### Computed values of maximum gap near the Fermi level and distance to the site's neighbours for point defects in crystals that contain boron

The 14 point defects in crystals that contain boron in the table below are compared by their maximum gap near the Fermi level and distance to the site's neighbours, which were computed with VASP at the PBE level.

```
crystal	crystal structure	defect	max. gap near the Fermi level (eV)	mean distance to neighbours (Å)
InBP2	P-4m2	Zn-doped, cell of 32 atoms	0.4	2.369
AlGa3B2P6	Pm	8.33% C	0.6	1.893
Al2B3PN4	Imm2	16.7% Si	0.6	1.826
Ga3BP4	R3m	25% Si	0.7	2.281
B6PN5	Cm	S-doped, cell of 36 atoms	0.8	1.869
GaBP2	R3m	Si-doped, +1% biaxial strain in the (0001) plane, cell of 28 atoms	0.9	2.246
B2SbAs	P-4m2	Si-doped, cell of 32 atoms	0.9	2.061
ZrCdB2O6	R-3	Ge-doped, cell of 40 atoms	2.0	1.810
Sr2MgB2O6	C2/m	16.7% Ge	2.0	1.775
VInB2O6	R-3	Sn-doped, cell of 40 atoms	2.5	2.086
AlB4N5	R3m	6.25% Si	2.5	1.730
BN	–	6.25% C, sheet	3.5	1.514
KBe2BO3F2	R32	Ge-doped, cell of 36 atoms	3.5	1.782
BPO4	I-4	Ge-doped, cell of 30 atoms	5.9	1.760
```

Of all the crystals in the table, Zn-doped InBP2 has the largest distance to the site's neighbours at 2.369 Å, while BN with 6.25% C has the smallest distance to the site's neighbours at 1.514 Å. In most cases, the crystals with a larger distance to the site's neighbours are the ones whose maximum gap near the Fermi level is smaller, so the two properties tend to change in opposite directions. When Si-doped GaBP2 and Al2B3PN4 with 16.7% Si are compared, the tendency is reversed: Si-doped GaBP2 has the larger distance to the site's neighbours, 2.246 Å against 1.826 Å, yet its maximum gap near the Fermi level is larger, 0.9 eV against 0.6 eV. A mean distance to the site's neighbours of 1.735 Å is found for the 4 crystals that contain nitrogen, against 2.006 Å for all the others.